What follows is a table of Young's modulus and volume per atom for 13 crystals of space group Cmcm, computed with UPET 0.3.1 at the PET-OMat-S level.

```
crystal   Young's modulus (GPa)  volume per atom (Å³)
Li2Mg                      21.5                20.344
Na2NiAs2                   41.0                21.247
NaPdSi2                    46.2                18.474
CoHSe2                     62.8                16.775
VCo2SiGe                   92.5                13.121
ScZnNi                    120.0                15.585
Si3Ge                     137.9                21.134
ScRe2SiC                  160.0                15.081
YRe2GeC                   171.2                16.300
Si3C                      194.6                15.033
Nb3GeN                    224.3                14.813
ZrTi2N3                   342.6                10.585
Hf3CN2                    399.3                11.964
```

- The volume per atom ranges from 10.585 Å³ for ZrTi2N3 up to 21.247 Å³ for Na2NiAs2.
- As a rule, though not without exceptions, the crystals whose Young's modulus is higher are those whose volume per atom is smaller.
- Set against VCo2SiGe, YRe2GeC breaks the pattern: with 171.2 GPa its Young's modulus is higher than the 92.5 GPa of VCo2SiGe, but with 16.300 Å³ its volume per atom is larger than the 13.121 Å³ of VCo2SiGe.
- Taken together, the 3 crystals in the table that contain nitrogen reach a mean volume per atom of 12.454 Å³, while the others average 17.309 Å³.